Below are calculated values of the elastic constant C13, Poisson's ratio and transverse speed of sound for 12 crystals that contain zinc. The method is SevenNet-l3i5, and the program is SevenNet.

```
crystal      structure  C13 (GPa)  Poisson's ratio  transverse speed of sound (km/s)
ZnCdCu2O4       P4/mmm        131           0.3640                              2.60
ZnF2            rutile         82           0.3493                              2.64
Zn4AlInO7     P6_3/mmc        102           0.3485                              3.00
ZnSnO3             R32         95           0.3547                              2.74
CaZn5O6          P-4m2        107           0.4093                              2.17
ZnCuO2        I4_1/amd        163           0.3931                              2.41
Zn3TeO6             R3         84           0.3837                              2.39
MgZn2CuO4         P3m1         92           0.3885                              2.39
Zn2Hg3Se2S3        R3m         37           0.3598                              1.59
Zn3TeSeS          P3m1         35           0.3445                              1.92
MgZnO2             R3m         75           0.3436                              3.22
MgZnSe2           P3m1         32           0.3421                              2.05
```

Of all crystals in the table, ZnCuO2 has the highest elastic constant C13, at 163 GPa. The lowest elastic constant C13 belongs to MgZnSe2, at 32 GPa. The Poisson's ratio and the elastic constant C13 tend to rise together. Where the Poisson's ratio is higher, the elastic constant C13 is mostly higher too. Zn3TeO6 and Zn4AlInO7 go against this tendency. The Poisson's ratio of Zn3TeO6 is higher, 0.3837 against 0.3485. Yet its elastic constant C13 is lower, 84 GPa against 102 GPa. MgZn2CuO4 is another exception. Its Poisson's ratio is higher than that of ZnCdCu2O4, at 0.3885 against 0.3640. Yet its elastic constant C13 is lower, at 92 GPa against 131 GPa. The 3 crystals that contain selenium have a mean elastic constant C13 of 35 GPa. For the others, the mean is 103 GPa.